## Values of volume per atom and density calculated for crystals of space group P-43m that contain silicon

Calculations with PBE, carried out in the unnamed plane-wave code, provided the volume per atom and density of the 19 crystals of space group P-43m that contain silicon given in the table. The mean atomic mass is not a calculated quantity. It follows directly from the chemical formula.

| crystal | volume per atom (Å³) | mean atomic mass (u) | density (g/cm³) |
|---|---|---|---|
| Si3B4 | 16.2 | 18.21 | 1.86 |
| Si3N4 | 10.1 | 20.04 | 3.31 |
| Si4BN3 | 10.4 | 20.65 | 3.30 |
| Si4N3 | 10.3 | 22.05 | 3.55 |
| Si5C3 | 12.7 | 22.06 | 2.88 |
| Si5N3 | 12.1 | 22.81 | 3.12 |
| Si3GeC4 | 10.9 | 25.62 | 3.90 |
| Si7B | 18.2 | 25.93 | 2.36 |
| Si7C | 17.5 | 26.08 | 2.47 |
| Si7Ge | 20.8 | 33.65 | 2.69 |
| Zr3SiO8 | 10.8 | 35.81 | 5.51 |
| ZrSi7 | 22.6 | 35.98 | 2.65 |
| TaSiO4 | 11.8 | 45.51 | 6.39 |
| HfSi7 | 22.5 | 46.89 | 3.46 |
| Si4Se3 | 20.0 | 49.89 | 4.15 |
| SiGe7 | 23.2 | 67.06 | 4.80 |
| SiBr5 | 45.1 | 71.27 | 2.62 |
| Si3Sn4 | 30.0 | 79.87 | 4.42 |
| SiSn7 | 34.4 | 107.38 | 5.18 |

Where the mean atomic mass is higher, the volume per atom is mostly larger too. One deviation from the trend is found when Zr3SiO8 is compared with Si3B4: with a higher mean atomic mass (35.81 u against 18.21 u), Zr3SiO8 nevertheless has a volume per atom that is smaller (10.8 Å³ against 16.2 Å³).